### Computed minimum direct gap and effective electron mass for a set of crystals that contain strontium

The table below lists the minimum direct gap and effective electron mass of 6 crystals that contain strontium, calculated with HSE06 in the unnamed code. Structural relaxation was carried out separately, using PBEsol, before the properties were calculated. The mean atomic mass in the table is not a calculated result but follows directly from the chemical formula.

| crystal | minimum direct gap (eV) | mean atomic mass (u) | electron mass (mₑ) |
|---|---|---|---|
| Sr4SnPbO8 (C2/m) | 3.539 | 57.46 | 0.507 |
| Sr4GeSnO8 (C2/m) | 4.553 | 47.84 | 0.375 |
| Sr3As2 (P-3m1) | 1.393 | 82.54 | 0.416 |
| Sr3As2 (Fdd2) | 1.575 | 82.54 | 0.218 |
| Sr3As2 (Immm) | 0.720 | 82.54 | 0.193 |
| Sr3As2 (R-3c) | 1.516 | 82.54 | 0.201 |

In terms of minimum direct gap, the extremes are Sr4GeSnO8 (4.553 eV) and Sr3As2 (Immm) (0.720 eV). There is a broad tendency for a higher mean atomic mass to go with a smaller minimum direct gap.